Calculations with PBE+D3(BJ) in VASP provided the lattice parameter c and density of 7 crystals of space group I4/m, which are listed in the table below.

\begin{tabular}{lrr}
\hline
crystal & c (Å) & density (g/cm³) \\
\hline
TaF5 & 4.0758 & 5.203 \\
BiF5 & 4.3378 & 5.388 \\
NbF5 & 4.0838 & 3.558 \\
NiO2 & 2.8466 & 4.699 \\
AsF5 & 3.8559 & 3.429 \\
GeO2 & 2.8977 & 4.957 \\
SnS2 & 3.7372 & 3.811 \\
\hline
\end{tabular}

- The density and the lattice parameter c show no clear relation in this table.
- Of all entries, BiF5 shows the largest lattice parameter c and NiO2 the smallest, with values of 4.3378 Å and 2.8466 Å.
- Splitting the table by whether the crystals contain fluorine gives a mean lattice parameter c of 4.0883 Å for those 4 and 3.1605 Å for the rest.